# Lattice parameter a and density for a set of crystals of space group R3m that contain tellurium

Listed: lattice parameter a and density of 8 crystals of space group R3m that contain tellurium, computed with TPSS in VASP. Mean atomic masses are taken from the formulas, not from the calculations.

| crystal | a (Å) | density (g/cm³) | mean atomic mass (u) |
|---|---|---|---|
| MgCdTeS | 4.34 | 4.2 | 74.1 |
| Zn2TeS | 4.08 | 5.0 | 72.6 |
| Cd2TeS | 4.43 | 5.2 | 96.1 |
| MgHgTeSe | 4.48 | 5.6 | 107.9 |
| CdHgTeS | 4.47 | 6.2 | 118.2 |
| ZnHgTeSe | 4.35 | 6.6 | 118.1 |
| Cd2SnPb2Te5 | 4.49 | 7.3 | 139.6 |
| MgHgPb3Te5 | 4.49 | 7.7 | 148.4 |

The 4 crystals that contain sulfur have a mean lattice parameter a of 4.33 Å, the others a mean of 4.45 Å. Where the mean atomic mass is higher, the lattice parameter a is usually larger as well. Against this trend, the lattice parameter a of CdHgTeS (4.47 Å) is smaller than that of MgHgTeSe (4.48 Å), even though the mean atomic mass of CdHgTeS (118.2 u) is higher than that of MgHgTeSe (107.9 u).

These calculations do not establish that every crystal listed can be made. Some of them exist only on paper.